The mean nearest-neighbour distance, formation energy and density of states near the Fermi level shown here for 10 crystals that contain tantalum are calculated values. The unnamed code was used, with r2SCAN+rVV10 as the method.

```
crystal    structure  mean nearest-neighbour distance (Å)  formation energy (eV/atom)  DOS within 0.2 eV of the Fermi level (states/eV per atom)
Ti5Ta          P-62m                                2.885                       0.061                                                      1.341
TaPtTe4         P2/m                                2.731                      -0.280                                                      0.580
Ta2Al3Co        R-3m                                2.587                      -0.412                                                      0.740
TiTaSi         P-62m                                2.563                      -0.673                                                      0.759
TaC        rock salt                                2.227                      -0.756                                                      0.296
TiTaC2        P4/mmm                                2.192                      -0.972                                                      0.279
TaMoS4         P-6m2                                2.436                      -1.156                                                      0.373
Ti2TaSe6        C2/m                                2.554                      -1.184                                                      0.409
TaPb2BiO6     P4/mmm                                2.219                      -1.675                                                      0.170
Ba2TiTaO6      Fm-3m                                2.183                      -3.409                                                      0.228
```

In general, the density of states near the Fermi level is higher where the mean nearest-neighbour distance is larger. TaPtTe4 and TiTaSi go against this. Although the mean nearest-neighbour distance of TaPtTe4 (2.731 Å) is larger than that of TiTaSi (2.563 Å), a lower density of states near the Fermi level is obtained for TaPtTe4: 0.580 states/eV per atom against 0.759 states/eV per atom. The mean nearest-neighbour distance of Ti5Ta, 2.885 Å, is the largest value in the table. At the other end, 2.183 Å is obtained for Ba2TiTaO6.